### Crystals of space group P6_3/mmc that contain carbon: formation energy, density and mean nearest-neighbour distance

To get a feel for how such data can be read, we start from a table of 11 crystals of space group P6_3/mmc that contain carbon. Their formation energy, density and mean nearest-neighbour distance were calculated with PBEsol in VASP 6.6.1.

```
crystal   formation energy (eV/atom)  density (g/cm³)  mean nearest-neighbour distance (Å)
Hf3AlC2                        -0.87           10.842                                2.366
Zr3AlC2                        -0.81            5.743                                2.399
ScWC2                          -0.45            9.632                                2.193
ScCrC2                         -0.44            5.001                                1.859
Ti2Al3C4                       -0.43            3.894                                2.035
Nb3Al3C5                       -0.33            5.735                                2.083
AlCN2                          -0.32            3.125                                1.467
VC                             -0.24            5.759                                2.085
GaCN2                           0.07            4.237                                1.484
InCN2                           0.14            4.541                                1.540
TlCN2                           0.32            6.350                                1.567
```

If we sort the table by formation energy, TlCN2 comes out on top with 0.32 eV/atom, and Hf3AlC2 sits at the bottom with -0.87 eV/atom. As a rule of thumb for this table, a higher formation energy mostly comes with a smaller mean nearest-neighbour distance, even if not every pair of crystals follows it. Not every pair follows the trend, however. VC has a higher formation energy than ScCrC2, with -0.24 eV/atom compared with -0.44 eV/atom, but its mean nearest-neighbour distance of 2.085 Å is larger than the 1.859 Å of ScCrC2.